Defect formation energy and gap between filled and empty levels for a set of point defects in crystals that contain carbon

This entry collects calculated values of the defect formation energy and gap between filled and empty levels for 14 point defects in crystals that contain carbon. All calculations were carried out in Quantum ESPRESSO at the PBEsol level.

| crystal | crystal structure | defect | defect formation energy (eV) | gap between filled and empty levels (eV) |
|---|---|---|---|---|
| Sc2CS | R3m | Sc vacancy (13-fold site), cell of 27 atoms | 5.576 | 0.05 |
| MgCO3 | R-3c | O vacancy, cell of 39 atoms | 5.245 | 3.30 |
| Si5SnC6 | P3m1 | C vacancy (site 3 of 6), cell of 47 atoms | 3.763 | 0.00 |
| SiC | P6_3mc | C-on-Si antisite (site 3 of 3), cell of 48 atoms | 3.262 | 1.84 |
| Si5PbC6 | P3m1 | Si-on-C antisite (site 1 of 6), cell of 36 atoms | 2.962 | 0.11 |
| SiSnC2 | P3m1 | C vacancy (next to 4 Si), cell of 31 atoms | 2.813 | 0.07 |
| Al4C3 | R-3m | C vacancy (6-fold site), +1.5% biaxial strain in the (0001) plane, cell of 48 atoms | 2.434 | 0.22 |
| Si4SnC5 | P3m1 | Sn-on-Si antisite (site 4 of 4), cell of 30 atoms | 2.267 | 0.58 |
| Sc3C2F | P-3m1 | C vacancy, cell of 23 atoms | 1.562 | 0.00 |
| Si5Sn2C | Cmm2 | Sn vacancy, cell of 31 atoms | 1.348 | 0.00 |
| TiSiC2 | P3m1 | C vacancy (next to 1 Si and 3 Ti), cell of 35 atoms | 0.976 | 0.00 |
| ZrSiC2 | R3m | Zr-on-Si antisite, cell of 28 atoms | −0.323 | 0.82 |
| CaH2CClO3 | C2/m | Li interstitial, cell of 33 atoms | −0.358 | 0.17 |
| In2CS | R3m | O interstitial, cell of 29 atoms | −0.540 | 0.05 |

At the upper end of the defect formation energy values stands the Sc vacancy in Sc2CS, with 5.576 eV. At the lower end stands the O interstitial in In2CS, with −0.540 eV. No consistent relation between the gap between filled and empty levels and the defect formation energy can be seen in these data.